Calculations with PBEsol+SOC, carried out in VASP, gave the densities of states near the Fermi level of 9 crystals of space group R-3m shown in the table. These calculations were performed on structures previously relaxed with PBEsol. Unlike the other columns, the mean atomic mass was derived from the chemical formula rather than from the calculations.

| crystal | mean atomic mass (u) | DOS within 0.2 eV of the Fermi level (states/eV per atom) |
|---|---|---|
| Lu2C | 120.7 | 0.77 |
| ZrMoSi2 | 60.8 | 0.64 |
| ZrTaSi2 | 82.1 | 0.59 |
| AuPt | 196.0 | 0.57 |
| InAg | 111.3 | 0.37 |
| InAu | 155.9 | 0.36 |
| InCu | 89.2 | 0.36 |
| TiTaC2 | 63.2 | 0.30 |
| AgAu | 152.4 | 0.28 |

Within this table, the density of states near the Fermi level could not be predicted from the mean atomic mass. Replacing one element by the next one down its group did not shift the density of states near the Fermi level in a consistent direction: InCu 0.36 states/eV per atom, InAg 0.37 states/eV per atom, InAu 0.36 states/eV per atom.